### A table of shortest interatomic distance and volume per atom for elemental crystals

We start with 20 elemental crystals. Their shortest interatomic distance and volume per atom were calculated with PBE in the unnamed code, and the table shows the results.

```
crystal  structure  shortest distance (Å)  volume per atom (Å³)
Te         diamond                   3.11                 46.39
As          I4_132                   2.47                 42.75
Sb         diamond                   3.02                 42.62
Hf         diamond                   2.83                 35.13
Zr         diamond                   2.72                 31.07
Ag         diamond                   2.69                 30.10
Sn        I4_1/amd                   3.08                 28.44
Nb         diamond                   2.56                 25.86
Li         diamond                   2.56                 25.61
Zn         diamond                   2.52                 24.70
Si         diamond                   2.37                 20.46
Ru         diamond                   2.36                 20.30
Ru           Pm-3m                   2.51                 15.86
Mo             bcc                   2.74                 15.79
Be         diamond                   2.12                 14.68
Fe         diamond                   2.11                 14.46
Cr           Pm-3m                   2.34                 12.82
Ni           Pm-3m                   2.33                 12.65
B           I4_132                   1.65                 12.59
Cr             bcc                   2.47                 11.55
```

Of all the crystals in the table, Te has the largest shortest interatomic distance, at 3.11 Å, and B the smallest shortest interatomic distance, at 1.65 Å. A larger shortest interatomic distance and a larger volume per atom tend to go together in these crystals, even if not every crystal fits the pattern. Look at Mo and As to see that the rule is not strict: Mo has a larger shortest interatomic distance (2.74 Å against 2.47 Å), but a smaller volume per atom (15.79 Å³ against 42.75 Å³). Comparing Cr (bcc) with Be gives another counterexample. The shortest interatomic distance of Cr (bcc), at 2.47 Å, is larger than the 2.12 Å of Be, whereas its volume per atom, at 11.55 Å³, is smaller than the 14.68 Å³ found for Be. A similar shortest interatomic distance does not guarantee a similar volume per atom. As has 2.47 Å and Ru (Pm-3m) has 2.51 Å, yet their volume per atom values are 42.75 Å³ and 15.86 Å³. It is worth knowing that PBE usually overestimates volumes slightly, which makes the calculated densities slightly too low.